The minimum direct gap and ionisation energy of films with (001) faces

For a first look at films with (001) faces, the table shows the minimum direct gap and ionisation energy of 13 of them, as calculated with AM05 in SIESTA.

| crystal | crystal structure | film | minimum direct gap (eV) | ionisation energy (eV) |
|---|---|---|---|---|
| ZrHfO4(001) | P2_1 | 10.5 Å | 2.78 | 3.504 |
| Zn3SbP5(001) | – | 14 Å, Sb at the surface | 1.80 | 4.067 |
| Zn3AsP5(001) | – | 14 Å, As at the surface | 1.83 | 4.497 |
| Sn(001) | diamond | 11.6 Å, H-capped | 0.44 | 4.665 |
| ZnP2(001) | – | 14 Å, P at the surface | 1.91 | 4.772 |
| AgAsO2(001) | C2 | 12.6 Å | 2.45 | 5.044 |
| Si(001) | diamond | 8.2 Å, H-capped | 1.43 | 5.082 |
| MgS(001) | rock salt | 15.5 Å | 2.97 | 5.286 |
| NaBr(001) | rock salt | 11.9 Å | 4.47 | 6.192 |
| PbF2(001) | Pnma | 11.7 Å | 4.61 | 6.314 |
| YNbO4(001) | P2/c | 10.5 Å | 3.46 | 6.929 |
| RbReO4(001) | I4_1/a | 6.5 Å | 4.29 | 7.241 |
| Ta2ZnO6(001) | P4_2/mnm | 9.2 Å | 2.89 | 7.575 |

The largest minimum direct gap belongs to PbF2(001) (4.61 eV), and the smallest to Sn(001) (0.44 eV). There is a tendency here: a larger minimum direct gap usually goes along with a higher ionisation energy. ZrHfO4(001) and Si(001) go against this. With 2.78 eV, ZrHfO4(001) has the larger minimum direct gap (for Si(001) it is 1.43 eV), but the ionisation energy of ZrHfO4(001), 3.504 eV, is lower than that of Si(001), 5.082 eV. If you take only the 3 crystals that contain phosphorus, their minimum direct gap averages 1.85 eV, compared with 2.98 eV for the rest.